Listed below are band gap, mean nearest-neighbour distance, density and formation energy of 10 crystals of space group I-42d that contain oxygen. Every value was calculated with PBEsol using VASP. Compared with measurement, band gaps from PBEsol are usually too small.

| crystal | band gap (eV) | mean nearest-neighbour distance (Å) | density (g/cm³) | formation energy (eV/atom) |
|---|---|---|---|---|
| GaAgO2 | 0.000 | 1.9740 | 6.498 | −1.20 |
| BeSnO2 | 0.550 | 1.8606 | 5.861 | −1.71 |
| ZnCuO2 | 0.000 | 1.9549 | 5.787 | −0.92 |
| AlAgO2 | 0.542 | 1.9155 | 5.528 | −1.92 |
| BeCuO2 | 0.000 | 1.7205 | 4.985 | −1.59 |
| AlCuO2 | 0.000 | 1.8526 | 4.686 | −1.94 |
| Mg2SnO4 | 2.054 | 1.9682 | 4.157 | −2.21 |
| Mg2GeO4 | 3.256 | 1.8249 | 3.638 | −2.38 |
| CaBeO2 | 4.848 | 1.8269 | 3.346 | −2.78 |
| Mg2SiO4 | 4.592 | 1.7419 | 3.038 | −2.87 |

As a rule, a higher formation energy goes with a smaller band gap in this table. BeSnO2 runs against this: its formation energy is higher than that of AlCuO2 (−1.71 eV/atom against −1.94 eV/atom), yet its band gap, 0.550 eV, is larger than the 0.000 eV of AlCuO2.